### Results for crystals of space group Cm: formation energy, minimum direct gap and mean nearest-neighbour distance

Calculations with PBEsol in VASP were carried out for 14 crystals of space group Cm. The table gives the resulting formation energy, minimum direct gap and mean nearest-neighbour distance.

```
crystal,formation energy (eV/atom),minimum direct gap (eV),mean nearest-neighbour distance (Å)
HfCdO3,-2.5257,2.21,2.10
Si3GeO8,-2.4762,5.14,1.78
BaSrBi2O6,-1.9264,0.97,2.24
MgZn4O5,-1.7266,1.03,1.97
Al6AsN5,-1.1250,1.06,1.93
Cs4As3Cl3,-1.0658,0.46,3.02
Zn4Se3S,-0.6911,1.38,2.38
Al2Ga3InAs6,-0.3159,0.50,2.46
Ga6SbAs2P3,-0.2898,0.26,2.39
Ga5SbAs3P,-0.2709,0.32,2.43
Al2GaSb2P,-0.2168,0.83,2.47
AlGa2Sb3,-0.1145,0.22,2.65
Si11Ge,0.0128,0.54,2.35
AlBAs2,0.1331,0.80,2.18
```

A larger minimum direct gap mostly goes together with a lower formation energy in this table. Not every pair follows the trend, however. AlBAs2 has a larger minimum direct gap than Ga6SbAs2P3, with 0.80 eV compared with 0.26 eV, but its formation energy of 0.1331 eV/atom is higher than the -0.2898 eV/atom of Ga6SbAs2P3. The comparison of Al2GaSb2P with Cs4As3Cl3 gives a further counterexample. Here Al2GaSb2P has the larger minimum direct gap (0.83 eV versus 0.46 eV), and its formation energy, at -0.2168 eV/atom, is nevertheless higher than the value of -1.0658 eV/atom for Cs4As3Cl3. The mean formation energy is -2.1637 eV/atom for the 4 crystals that contain oxygen and -0.3944 eV/atom for all other crystals in the table. The highest formation energy in the table belongs to AlBAs2 (0.1331 eV/atom), the lowest to HfCdO3 (-2.5257 eV/atom).